**Computed gap between filled and empty levels, maximum atomic spin moment and maximum shift of a host atom of oxygen interstitials**

The values of gap between filled and empty levels, maximum atomic spin moment and maximum shift of a host atom shown here for 9 oxygen interstitials come from PBEsol calculations carried out in the unnamed code.

```
crystal     crystal structure                            defect  gap between filled and empty levels (eV)  max. spin moment of an atom (μB)  max. shift of a host atom (Å)
CuPbAsO4                  P-1  O interstitial, cell of 29 atoms                                      0.23                               0.5                           0.73
ZrTiO4                   Pmma  O interstitial, cell of 49 atoms                                      0.41                               1.1                           0.46
ZnSiO3                   C2/m  O interstitial, cell of 31 atoms                                      0.41                               1.1                           0.47
MnAlFe2               Heusler  O interstitial, cell of 33 atoms                                      0.00                               2.1                           0.33
BaMnO3       cubic perovskite  O interstitial, cell of 41 atoms                                      0.13                               2.2                           0.67
Ba2CoO4                  Pnma  O interstitial, cell of 29 atoms                                      0.13                               2.7                           0.66
CaFeP2O7                  P-1  O interstitial, cell of 45 atoms                                      0.49                               3.6                           0.73
Fe2TeSO8F2                 C2  O interstitial, cell of 29 atoms                                      0.65                               3.7                           1.11
Eu3Sb5O12               I-43m  O interstitial, cell of 41 atoms                                      0.00                               6.0                           0.17
```

Broadly speaking, crystals whose maximum shift of a host atom is larger mostly have a larger gap between filled and empty levels too. Comparing the O interstitial in BaMnO3 and the O interstitial in ZrTiO4 shows an exception. The maximum shift of a host atom is larger for the O interstitial in BaMnO3 (0.67 Å) than for the O interstitial in ZrTiO4 (0.46 Å). The gap between filled and empty levels, however, is smaller for the O interstitial in BaMnO3 (0.13 eV) than for the O interstitial in ZrTiO4 (0.41 eV).